Band gaps in crystals of space group Pmm2 that contain oxygen

Below are band gaps for 6 crystals of space group Pmm2 that contain oxygen. The values come from AM05 calculations run in VASP. The crystal structures were relaxed beforehand with PBE. Unlike the other columns, the mean atomic mass needs no calculation. The formula fixes it.

```
crystal    band gap (eV)  mean atomic mass (u)
Zr2HfSiO8          1.650                 43.08
Zr2HfTiO8          2.257                 44.73
Zr2HfGeO8          0.993                 46.80
Ta2O5              1.917                 63.13
TiRuPb2O6          0.000                 65.93
TiSnPb2O6          1.855                 67.70
```

Zr2HfTiO8 has the largest band gap in the table, 2.257 eV. TiRuPb2O6 has the smallest, 0.000 eV. In this table, mean atomic mass and band gap show no clear relation.

Compared with measurement, AM05 usually gives smaller band gaps.